**Crystals of space group C2/m, calculated density and volume per atom**

Below are the density and volume per atom of 9 crystals of space group C2/m, as calculated using PET-MAD-S 1.6 in UPET 0.3.1. The mean atomic mass column comes from the formula alone and involves no calculation.

```
crystal     density (g/cm³)  volume per atom (Å³)  mean atomic mass (u)
Si3SnO8               5.221                 8.772                  27.6
Mg2As2O7              3.971                11.801                  28.2
Ti3Bi4O12             7.918                12.930                  61.7
CrPb2O5               6.968                16.275                  68.3
WMo2N3               11.585                 9.980                  69.6
Hf5TiC2N4            12.161                11.611                  85.0
MgCd5Te6              6.688                27.972                 112.7
InAu7O4              11.633                18.528                 129.8
Hg8Te4Se3S            9.591                25.799                 149.0
```

A higher mean atomic mass tends to go with a larger volume per atom, although not in every case. Compare WMo2N3 with Mg2As2O7: mean atomic mass 69.6 u against 28.2 u, volume per atom 9.980 Å³ against 11.801 Å³. Here the higher mean atomic mass comes with a smaller volume per atom, contrary to the tendency. MgCd5Te6 shows the largest volume per atom in the table, at 27.972 Å³, whilst Si3SnO8 shows the smallest, at 8.772 Å³.